Density and volume per atom for a set of crystals of space group I4/mmm that contain sulfur

Using r2SCAN+rVV10 in the unnamed plane-wave code, we obtained the density and volume per atom of 7 crystals of space group I4/mmm that contain sulfur. The table shows them. The mean atomic mass comes from the chemical formula, not from the calculations.

\begin{tabular}{lrrr}
\hline
crystal & density (g/cm³) & mean atomic mass (u) & volume per atom (Å³) \\
\hline
Hg3TeS2 & 9.4 & 132.25 & 23.273 \\
Pb3SeS2 & 7.8 & 127.45 & 27.187 \\
SnPb4S5 & 7.1 & 110.78 & 25.840 \\
Hf2CS2 & 7.1 & 86.62 & 20.384 \\
Cd3TeS2 & 6.4 & 88.16 & 22.729 \\
Sn2CS2 & 5.8 & 62.71 & 18.056 \\
Ti2CS2 & 3.2 & 34.37 & 17.716 \\
\hline
\end{tabular}

The density ranges from 3.2 g/cm³ for Ti2CS2 to 9.4 g/cm³ for Hg3TeS2. The density largely follows the mean atomic mass. Crystals with a higher mean atomic mass mostly show a higher density.

Cd3TeS2 and Hf2CS2 go against this trend. The mean atomic mass of Cd3TeS2 is higher (88.16 u against 86.62 u). Yet its density is lower: 6.4 g/cm³ against 7.1 g/cm³. Although the atoms of Cd3TeS2 are heavier on average, Cd3TeS2 has the lower density. Its atoms occupy more space, 22.729 Å³ against 20.384 Å³ for Hf2CS2. This fully explains the difference. On average, the density is 5.4 g/cm³ for the 3 crystals that contain carbon. For the rest, it is 7.7 g/cm³.